Results: surface energy, density of states near the Fermi level and work function of films with (10-10) faces

All 8 films with (10-10) faces in the table were calculated in GPAW with LDA, and the surface energy, density of states near the Fermi level and work function given are the resulting values.

| crystal | crystal structure | film | surface energy (J/m²) | DOS within 0.2 eV of the Fermi level (states/eV per atom) | work function (eV) |
|---|---|---|---|---|---|
| Ag2F(10-10) | CdI2 type | 12.5 Å | 0.923 | 0.11 | 5.34 |
| ZrN(10-10) | NiAs type | 8.2 Å | 2.574 | 0.39 | 3.61 |
| InNi(10-10) | P6/mmm | 14.8 Å | 1.698 | 0.64 | 4.66 |
| RbC8(10-10) | P6/mmm | 4.3 Å | 2.537 | 0.20 | 4.44 |
| CoPd(10-10) | P-3m1 | 4.5 Å | 2.128 | 1.23 | 5.35 |
| ZrTiN2(10-10) | R-3m | 3.6 Å | 3.104 | 0.67 | 3.27 |
| NiCu(10-10) | R-3m | 5.6 Å | 2.560 | 1.30 | 5.18 |
| Ta2NbC3(10-10) | P-3m1 | 8.1 Å | 3.856 | 0.38 | 4.49 |

CoPd(10-10) has the largest work function in the table, at 5.35 eV, while ZrTiN2(10-10) has the smallest work function, at 3.27 eV. The work function and the surface energy run roughly against each other in this table, in that a larger work function usually comes with a lower surface energy. Comparing Ta2NbC3(10-10) and ZrN(10-10) shows an exception. The work function is larger for Ta2NbC3(10-10) (4.49 eV) than for ZrN(10-10) (3.61 eV). The surface energy, however, is higher for Ta2NbC3(10-10) (3.856 J/m²) than for ZrN(10-10) (2.574 J/m²). RbC8(10-10) and Ta2NbC3(10-10) have almost the same work function (4.44 eV and 4.49 eV), but their surface energy differs clearly: 2.537 J/m² against 3.856 J/m².